## Results for crystals of two elements: volume per atom and density of states near the Fermi level

The volume per atom and density of states near the Fermi level of 9 crystals of two elements follow, all computed in VASP with revTPSS.

```
crystal,volume per atom (Å³),DOS within 0.2 eV of the Fermi level (states/eV per atom)
NiRu (P4/nmm),12.018,1.3
RuSi2 (fluorite),14.873,0.7
Al5Mo3 (P4/mmm),15.041,0.7
VSi2 (P6_222),12.415,0.6
Si3Ge (R-3m),22.046,0.4
Ta3Al5 (P4/mmm),16.055,0.4
Ga2Au (antifluorite),18.751,0.3
Si3Sn5 (P1),25.429,0.2
ZrOs (CsCl type),17.215,0.2
```

As a rule, where the volume per atom is larger, the density of states near the Fermi level is lower. Exceptions exist, among them Si3Ge and ZrOs. The volume per atom of Si3Ge is larger (22.046 Å³ versus 17.215 Å³), while its density of states near the Fermi level is higher (0.4 states/eV per atom versus 0.2 states/eV per atom). The volume per atom is largest for Si3Sn5, at 25.429 Å³, and smallest for NiRu, at 12.018 Å³.